### Crystals that contain ruthenium: density and volume per atom

Calculations with PBE, run in the unnamed code, supplied the density and volume per atom of the 10 crystals that contain ruthenium collected in the table below. The mean atomic mass listed in the table is not a result of the calculations. It follows directly from the chemical formula.

| crystal | structure | density (g/cm³) | volume per atom (Å³) | mean atomic mass (u) |
|---|---|---|---|---|
| Ru3B | Pm-3n | 10.40 | 12.53 | 78.50 |
| Ru3P | P6_3/mmc | 10.36 | 13.40 | 83.55 |
| IrRuSi3 | P6mm | 6.84 | 18.34 | 75.51 |
| Cu5AuRu2 | P1 | 11.11 | 13.39 | 89.61 |
| KRu4 | P6/mmm | 7.80 | 18.87 | 88.68 |
| Ru3N2 | P-3m1 | 9.88 | 11.13 | 66.24 |
| IrRu3Si | Pm-3m | 10.91 | 15.94 | 104.70 |
| CoRu5 | P-6m2 | 11.67 | 13.38 | 94.05 |
| K2AlRu4 | P4mm | 5.34 | 22.64 | 72.78 |
| IrRuSi3 | I4mm | 9.25 | 13.56 | 75.51 |

Broadly speaking, a higher mean atomic mass goes hand in hand with a higher density in this table. The trend does not always hold. IrRuSi3 (P6mm) has a higher mean atomic mass than Ru3N2 (75.51 u against 66.24 u), yet its density is lower: 6.84 g/cm³ compared with 9.88 g/cm³. Density is mean atomic mass divided by volume per atom, so heavier atoms do not guarantee a denser crystal if they are spread out enough. That is what happens with IrRuSi3 (P6mm): its volume per atom is 18.34 Å³, while that of Ru3N2 is 11.13 Å³. Of all the crystals listed, CoRu5 has the highest density, namely 11.67 g/cm³, and K2AlRu4 the lowest, namely 5.34 g/cm³.